The table lists gap between filled and empty levels and maximum atomic spin moment for 17 carbon-doped crystals that contain nitrogen. All values were calculated with PBEsol in the unnamed code.

<table>
<tr><th>crystal</th><th>crystal structure</th><th>defect</th><th>gap between filled and empty levels (eV)</th><th>max. spin moment of an atom (μB)</th></tr>
<tr><td>ScAl2GaN4</td><td>Pm</td><td>C-doped, +3% biaxial strain in the (010) plane, cell of 32 atoms</td><td>0.543</td><td>0.39</td></tr>
<tr><td>MgScGaSnN4</td><td>Pm</td><td>C-doped, +3.6% biaxial strain in the (100) plane, cell of 32 atoms</td><td>0.372</td><td>0.39</td></tr>
<tr><td>Li2MnN2</td><td>P-3m1</td><td>C-doped, cell of 45 atoms</td><td>0.000</td><td>2.46</td></tr>
<tr><td>Mg3N2</td><td>P6_3/mmc</td><td>C-doped, cell of 70 atoms</td><td>0.000</td><td>0.46</td></tr>
<tr><td>Si3N4</td><td>P6_3/m</td><td>C-doped, cell of 42 atoms</td><td>0.707</td><td>0.36</td></tr>
<tr><td>Ge3N4</td><td>P6_3/m</td><td>C-doped, cell of 42 atoms</td><td>0.755</td><td>0.41</td></tr>
<tr><td>CdSiN2</td><td>Pna2_1</td><td>C-doped, cell of 32 atoms</td><td>0.000</td><td>0.29</td></tr>
<tr><td>ZnAlNO</td><td>Pca2_1</td><td>C-doped, cell of 32 atoms</td><td>0.272</td><td>0.39</td></tr>
<tr><td>Si2GeN4</td><td>Pm</td><td>C-doped, cell of 28 atoms</td><td>0.364</td><td>0.36</td></tr>
<tr><td>ScAlIn3N5</td><td>R3m</td><td>C-doped, cell of 30 atoms</td><td>0.000</td><td>0.31</td></tr>
<tr><td>ScInN2</td><td>Cm</td><td>C-doped, cell of 36 atoms</td><td>0.336</td><td>0.44</td></tr>
<tr><td>NaLiAsPN4</td><td>I-4</td><td>C-doped, cell of 32 atoms</td><td>0.666</td><td>0.34</td></tr>
<tr><td>Hf3Ge3N8</td><td>Imm2</td><td>C-doped, cell of 28 atoms</td><td>0.182</td><td>0.33</td></tr>
<tr><td>Mg3BN3</td><td>P4/mmm</td><td>C-doped, cell of 56 atoms</td><td>0.000</td><td>0.40</td></tr>
<tr><td>BN</td><td>–</td><td>C-doped, sheet, cell of 32 atoms</td><td>0.557</td><td>0.21</td></tr>
<tr><td>Si5GeN8</td><td>Pm</td><td>C-doped, cell of 42 atoms</td><td>0.495</td><td>0.36</td></tr>
<tr><td>SiGe5N8</td><td>I-4</td><td>C-doped, cell of 28 atoms</td><td>0.767</td><td>0.40</td></tr>
</table>

In this set, the gap between filled and empty levels does not follow the maximum atomic spin moment in any clear way.